### Crystals of space group P3m1 that contain silver, with computed formation energy and volume per atom

The table below lists the formation energy and volume per atom of 12 crystals of space group P3m1 that contain silver, as calculated with PBEsol in VASP. The mean atomic mass is included for reference. It is fixed by the formula and does not come from the calculations.

| crystal | formation energy (eV/atom) | volume per atom (Å³) | mean atomic mass (u) |
|---|---|---|---|
| Co5Ni4Ag | 0.116 | 11.077 | 64 |
| InCo3Cu3Ag3Pd2 | 0.194 | 15.195 | 85 |
| Ag9Pd5 | 0.002 | 15.829 | 107 |
| Ag9Au5 | -0.024 | 16.754 | 140 |
| ScAgSO | -1.517 | 17.443 | 50 |
| Cu2Ag7Sn3 | 0.136 | 17.987 | 103 |
| MgAg | -0.063 | 18.408 | 66 |
| Ag2Au7Sn3 | -0.052 | 18.634 | 163 |
| LaAgSO | -1.774 | 21.377 | 74 |
| LaAgSeO | -1.681 | 22.834 | 85 |
| LaAgTeO | -1.520 | 25.098 | 98 |
| CaGaAgSb2 | -0.340 | 26.127 | 92 |

A tendency can be seen in the table: where the formation energy is higher, the volume per atom is usually smaller. If Ag2Au7Sn3 is compared with ScAgSO, the tendency is seen to be reversed. The formation energy of Ag2Au7Sn3 (-0.052 eV/atom) is higher than that of ScAgSO (-1.517 eV/atom), whereas its volume per atom (18.634 Å³) is larger than that of ScAgSO (17.443 Å³). If one element is taken down its group as in LaAgSO -1.774 eV/atom, LaAgSeO -1.681 eV/atom, LaAgTeO -1.520 eV/atom, each step is accompanied by a rise in formation energy. A similar formation energy does not guarantee a similar volume per atom. For ScAgSO and LaAgTeO, the formation energy is -1.517 eV/atom and -1.520 eV/atom, but the volume per atom is 17.443 Å³ and 25.098 Å³. Of the crystals listed, InCo3Cu3Ag3Pd2 has the highest formation energy (0.194 eV/atom), while LaAgSO has the lowest formation energy (-1.774 eV/atom).